In this table, 10 films that contain aluminium appear with their band gap, surface energy and work function. None of the numbers were measured. All were calculated with PBE in ABINIT.

```
crystal          crystal structure    film  band gap (eV)  surface energy (J/m²)  work function (eV)
Al2Pt(110)            antifluorite   8.4 Å          0.000                   1.32                4.47
AlIn(101)                   P4/mmm  12.9 Å          0.000                   0.40                3.93
AlGa(100)                     Aem2   9.1 Å          0.000                   0.63                4.12
AlAg(10-11)                   R-3m   7.7 Å          0.000                   0.79                4.07
AlCo2Bi(001)                  P2_1   5.0 Å          0.000                   0.75                4.06
AlAu(010)                   P2_1/m   8.7 Å          0.000                   1.01                4.20
TiAl2(100)                    Cmmm   7.9 Å          0.000                   1.75                4.21
AlB2AsP2(11-20)               P3m1   5.2 Å          0.000                   0.98                5.33
AlB2P3(11-20)                 P3m1   5.1 Å          0.000                   1.03                5.31
MgAl4(10-11)                  R-3m   7.6 Å          0.000                   0.83                3.93
```

Of all entries, TiAl2(100) has the highest surface energy (1.75 J/m²) and AlIn(101) the lowest (0.40 J/m²). Crystals with a higher surface energy mostly have a larger work function as well, though the rule does not hold for every pair. Against this tendency, TiAl2(100) has a higher surface energy than AlB2AsP2(11-20) (1.75 J/m² against 0.98 J/m²) but a smaller work function (4.21 eV against 5.33 eV). A close match in surface energy does not mean a close match in work function. AlAu(010) has 1.01 J/m² and AlB2P3(11-20) 1.03 J/m², yet the work function is 4.20 eV for the one and 5.31 eV for the other.